**Crystals that contain gallium: band gaps**

Computed with HSE06+D3(BJ) (VASP): band gaps for 19 crystals that contain gallium. All structures had been relaxed with PBE before these runs. The mean atomic mass is not a computed result, it follows from the formula.

```
crystal             mean atomic mass (u)  band gap (eV)
GaInBi2 (P3m1)                       151           0.00
AlGaBi2 (P3m1)                       129           0.00
ZnGa2Te4 (I-42m)                     102           1.21
Ga4Sb3As (P3m1)                       90           0.00
GaIn2As2P (I-4m2)                     80           0.66
Ga2InAs3 (P6_3mc)                     80           0.39
Ga4Sb2AsP (Pm)                        79           0.63
Al3Ga3BiAs5 (P3m1)                    73           0.00
BaGaGeH (P3m1)                        70           0.71
GaInP2 (P-4m2)                        62           1.61
Ga5As2P3 (R3m)                        59           1.71
Ga2InP3 (P6_3mc)                      58           1.68
GaP (WC type)                         50           0.00
GaP (R-3m)                            50           1.54
GaP (wurtzite)                        50           2.10
Al2Ga2P3N (C2)                        38           1.76
Al3GaS6 (R3)                          34           2.79
Al2Ga3N5 (I-4m2)                      33           3.58
AlGaO3 (R-3)                          29           5.62
```

A higher mean atomic mass usually goes with a smaller band gap. Compare ZnGa2Te4 and GaP (WC type): the mean atomic mass of ZnGa2Te4 is higher (102 u against 50 u), while its band gap is larger (1.21 eV against 0.00 eV). For the 3 entries that contain bismuth, the band gap averages 0.00 eV. The remaining ones average 1.62 eV.